# Table of calculated density of states near the Fermi level, lattice parameter a and formation energy: crystals of space group Pmmm that contain silver

This table gives calculated values, not measured ones: the density of states near the Fermi level, lattice parameter a and formation energy of 7 crystals of space group Pmmm that contain silver, obtained with PBEsol in Quantum ESPRESSO.

| crystal | DOS within 0.2 eV of the Fermi level (states/eV per atom) | a (Å) | formation energy (eV/atom) |
|---|---|---|---|
| AlNiAgPt | 0.28 | 3.70 | -0.4042 |
| AlAgPtRh | 0.78 | 3.61 | -0.4020 |
| AlCuAgPt | 0.37 | 3.58 | -0.3716 |
| TaCoAgRu | 0.65 | 3.56 | 0.0623 |
| Al4NiCu2Ag | 0.22 | 3.02 | -0.2509 |
| Co2AgIr | 1.34 | 2.65 | 0.2882 |
| Co3Ag | 1.08 | 2.60 | 0.2862 |

The lattice parameter a ranges from 2.60 Å for Co3Ag to 3.70 Å for AlNiAgPt. Where the lattice parameter a is larger, the formation energy is mostly lower. TaCoAgRu departs from this tendency: its lattice parameter a is larger than that of Al4NiCu2Ag (3.56 Å against 3.02 Å), yet its formation energy is higher (0.0623 eV/atom against -0.2509 eV/atom). AlCuAgPt and TaCoAgRu have nearly the same lattice parameter a (3.58 Å and 3.56 Å) but clearly different values of the formation energy (-0.3716 eV/atom and 0.0623 eV/atom). Whether each of these crystals can actually be made lies outside what such calculations show, and some exist only on paper.